Exercise: substitution energy, change in volume per atom and density of states near the Fermi level for a set of point defects in crystals that contain carbon

We begin with a table of 8 point defects in crystals that contain carbon, giving the substitution energy, change in volume per atom and density of states near the Fermi level of each as calculated with PBEsol in the program VASP.

| crystal | crystal structure | defect | substitution energy (eV) | change in volume (%) | DOS within 0.4 eV of the Fermi level (states/eV per atom) |
|---|---|---|---|---|---|
| Ti8CN3 | Cmmm | S-doped, cell of 24 atoms | 2.14 | 4.36 | 0.545 |
| HfTi2CN2 | P3m1 | W-doped, cell of 24 atoms | 2.45 | −1.44 | 0.362 |
| Re2C | P6_3/mmc | Ag-doped, cell of 24 atoms | 4.46 | 0.91 | 0.363 |
| Si5C3 | Pm | As-doped, cell of 32 atoms | 0.72 | −0.17 | 0.180 |
| Cr2AlC | P6_3/mmc | Si-doped, cell of 32 atoms | −0.04 | −0.84 | 0.861 |
| ZrTa2C3 | P-3m1 | N-doped, cell of 36 atoms | −1.65 | −0.27 | 0.281 |
| Nb2PC | P6_3/mmc | S-doped, cell of 32 atoms | −0.15 | 0.02 | 0.362 |
| Nb2CS | P6_3/mmc | B-doped, cell of 32 atoms | −0.26 | 0.43 | 0.421 |

Looking down the substitution energy column, the values run from −1.65 eV for N-doped ZrTa2C3 up to 4.46 eV for Ag-doped Re2C. Setting the substitution energy against the change in volume per atom, we find no consistent pattern in these crystals.

The defects considered carry no charge, and the energies assume that atoms are exchanged with the pure elements.